For 9 crystals of space group R3m, the effective hole mass and mean nearest-neighbour distance below were calculated with LDA in CP2K.

```
crystal	hole mass (mₑ)	mean nearest-neighbour distance (Å)
GaInTeSe	0.104	2.6065
ScBi2SbTe6	0.120	2.9905
MgCd3HgS5	0.225	2.4927
B2SbAs	0.235	2.0982
AlInP2	0.242	2.3898
ScSb3Te2Se4	0.277	2.8332
B4AsP3	0.282	1.9498
Zn2SeS	0.291	2.3288
BN	0.883	1.4377
```

- Where the effective hole mass is larger, the mean nearest-neighbour distance tends to be smaller.
- ScSb3Te2Se4 breaks this tendency: its effective hole mass is larger than that of MgCd3HgS5 (0.277 mₑ against 0.225 mₑ), yet its mean nearest-neighbour distance is larger (2.8332 Å against 2.4927 Å).
- Compare ScSb3Te2Se4 (effective hole mass 0.277 mₑ, mean nearest-neighbour distance 2.8332 Å) with B4AsP3 (effective hole mass 0.282 mₑ, mean nearest-neighbour distance 1.9498 Å): close in effective hole mass, clearly apart in mean nearest-neighbour distance.